Calculations with PBE in Quantum ESPRESSO were carried out for 11 films with (10-11) faces. The table gives the resulting mean nearest-neighbour distance, work function and surface energy.

```json
[
  {"crystal": "In(10-11)", "crystal structure": "R-3m", "film": "11.5 Å", "mean nearest-neighbour distance (Å)": 3.263, "work function (eV)": 3.737, "surface energy (J/m²)": 0.312},
  {"crystal": "Bi(10-11)", "crystal structure": "R-3m", "film": "18.9 Å", "mean nearest-neighbour distance (Å)": 3.126, "work function (eV)": 4.236, "surface energy (J/m²)": 0.323},
  {"crystal": "Sb(10-11)", "crystal structure": "R-3m", "film": "14.4 Å", "mean nearest-neighbour distance (Å)": 2.960, "work function (eV)": 4.474, "surface energy (J/m²)": 0.308},
  {"crystal": "GeSb2Te4(10-11)", "crystal structure": "R-3m", "film": "3.7 Å", "mean nearest-neighbour distance (Å)": 2.918, "work function (eV)": 4.882, "surface energy (J/m²)": 0.308},
  {"crystal": "In2Ag(10-11)", "crystal structure": "P-3m1", "film": "10.7 Å", "mean nearest-neighbour distance (Å)": 2.886, "work function (eV)": 3.951, "surface energy (J/m²)": 0.483},
  {"crystal": "AgAu(10-11)", "crystal structure": "R-3m", "film": "5.0 Å", "mean nearest-neighbour distance (Å)": 2.781, "work function (eV)": 4.981, "surface energy (J/m²)": 0.807},
  {"crystal": "GeBi2Te2S2(10-11)", "crystal structure": "R-3m", "film": "3.5 Å", "mean nearest-neighbour distance (Å)": 2.664, "work function (eV)": 4.338, "surface energy (J/m²)": 0.232},
  {"crystal": "Rh(10-11)", "crystal structure": "hcp", "film": "6.2 Å", "mean nearest-neighbour distance (Å)": 2.650, "work function (eV)": 5.044, "surface energy (J/m²)": 2.122},
  {"crystal": "SrAl2Si2(10-11)", "crystal structure": "P-3m1", "film": "13.1 Å", "mean nearest-neighbour distance (Å)": 2.621, "work function (eV)": 4.119, "surface energy (J/m²)": 0.880},
  {"crystal": "CaAl2Ge2(10-11)", "crystal structure": "P-3m1", "film": "9.7 Å", "mean nearest-neighbour distance (Å)": 2.620, "work function (eV)": 4.178, "surface energy (J/m²)": 0.873},
  {"crystal": "Cu3Pd2(10-11)", "crystal structure": "R-3m", "film": "7.0 Å", "mean nearest-neighbour distance (Å)": 2.520, "work function (eV)": 4.767, "surface energy (J/m²)": 1.562}
]
```

Across the table, the mean nearest-neighbour distance tends to decrease as the surface energy increases, though not in every case. Not every pair follows the trend, however. Bi(10-11) has a higher surface energy than GeBi2Te2S2(10-11), with 0.323 J/m² compared with 0.232 J/m², but its mean nearest-neighbour distance of 3.126 Å is larger than the 2.664 Å of GeBi2Te2S2(10-11).